The table below lists the change in volume per atom and gap between filled and empty levels of 8 lead-doped crystals that contain fluorine, all calculated with r2SCAN in VASP.

| crystal | crystal structure | defect | change in volume (%) | gap between filled and empty levels (eV) |
|---|---|---|---|---|
| K2NaAlF6 | Fm-3m | Pb-doped, cell of 40 atoms | 9.682 | 0.00 |
| NaHF2 | R-3m | Pb-doped, cell of 32 atoms | 9.053 | 0.97 |
| NaIO2F2 | Cmcm | Pb-doped, cell of 24 atoms | 7.181 | 0.00 |
| LiMnF3 | R-3 | Pb-doped, cell of 40 atoms | 6.264 | 1.29 |
| AgAuF4 | I4/mcm | Pb-doped, cell of 24 atoms | 2.691 | 0.00 |
| InF3 | R-3c | Pb-doped, cell of 32 atoms | 1.411 | 0.48 |
| ZnSnF6 | R-3 | Pb-doped, cell of 32 atoms | 0.954 | 3.33 |
| BaF2 | fluorite | Pb-doped, cell of 24 atoms | −1.638 | 6.38 |

Averaged over the 3 crystals that contain sodium, the gap between filled and empty levels is 0.32 eV. For the remaining crystals it is 2.30 eV. The gap between filled and empty levels and the change in volume per atom tend to move in opposite directions: a larger gap between filled and empty levels mostly goes with a smaller change in volume per atom. One case running against this is Pb-doped NaHF2, whose gap between filled and empty levels (0.97 eV) exceeds that of Pb-doped AgAuF4 (0.00 eV) while its change in volume per atom (9.053 %) is larger than that of Pb-doped AgAuF4 (2.691 %).